Calculated Poisson's ratio and Debye temperature of crystals that contain titanium

For 8 crystals that contain titanium, the Poisson's ratio and Debye temperature were computed with PBEsol, using the unnamed code. The results are given in the table.

| crystal | structure | Poisson's ratio | elastic Debye temperature (K) |
|---|---|---|---|
| TiTaSi4 | F222 | 0.20 | 600.42 |
| TiTaSi4 | P2/c | 0.20 | 596.95 |
| HfTiNbN3 | P3m1 | 0.26 | 644.47 |
| TiCr3N4 | Pm-3m | 0.26 | 811.24 |
| BaTiS3 | cubic perovskite | 0.28 | 367.95 |
| BaSrTi2O6 | R3m | 0.30 | 485.00 |
| Ti3MoSi2 | P-3m1 | 0.36 | 421.69 |
| Ti3Cu2Mo | P-3m1 | 0.38 | 328.85 |

The Debye temperature and the Poisson's ratio tend to move in opposite directions here: a higher Debye temperature usually comes with a lower Poisson's ratio. The trend does not hold for HfTiNbN3 and TiTaSi4 (P2/c). The Debye temperature is 644.47 K for HfTiNbN3 and 596.95 K for TiTaSi4 (P2/c), while the Poisson's ratio is 0.26 and 0.20 respectively, so the Poisson's ratio of HfTiNbN3 is higher. TiCr3N4 is a further exception. Its Debye temperature is higher than that of TiTaSi4 (F222) (811.24 K against 600.42 K), yet its Poisson's ratio is higher than that of TiTaSi4 (F222) (0.26 against 0.20).